**Crystals of space group P4/m compared by lattice parameter c, Young's modulus and transverse speed of sound**

Calculated values of lattice parameter c, Young's modulus and transverse speed of sound for 17 crystals of space group P4/m follow. All runs used MACE-MPA-0 in MACE 0.3.16.

| crystal | c (Å) | Young's modulus (GPa) | transverse speed of sound (km/s) |
|---|---|---|---|
| Fe5Rh4Ir | 3.0063 | 155.6 | 2.304 |
| Fe5CuRh4 | 3.0130 | 131.1 | 2.258 |
| VCrNi8 | 3.5162 | 241.7 | 3.297 |
| LaNdB4C4 | 3.8849 | 259.1 | 4.266 |
| Li2TaNbO6 | 3.9665 | 227.9 | 4.130 |
| Li2VBiO6 | 4.0190 | 149.7 | 3.329 |
| TaNbAg2O6 | 4.0219 | 203.0 | 3.205 |
| HfGe2SnO6 | 4.0896 | 186.0 | 3.203 |
| Sr2HfTiO6 | 4.0909 | 250.8 | 4.000 |
| Sr2HfNbO6 | 4.1403 | 204.9 | 3.507 |
| Sr2HfSnO6 | 4.1669 | 222.9 | 3.622 |
| Sr2ZrNbO6 | 4.1740 | 193.0 | 3.730 |
| ZrNbPb2O6 | 4.1923 | 133.6 | 2.474 |
| Sr2ZrHfO6 | 4.2023 | 230.3 | 3.826 |
| Sr2ZrSnO6 | 4.2044 | 208.8 | 3.835 |
| Sr2ZrPbO6 | 4.2868 | 173.4 | 3.279 |
| Sc8AlInN10 | 4.5038 | 351.7 | 5.559 |

The Young's modulus tends to be higher where the transverse speed of sound is higher. Sr2ZrNbO6 runs against this: its transverse speed of sound is higher than that of VCrNi8 (3.730 km/s against 3.297 km/s), but its Young's modulus is lower (193.0 GPa against 241.7 GPa).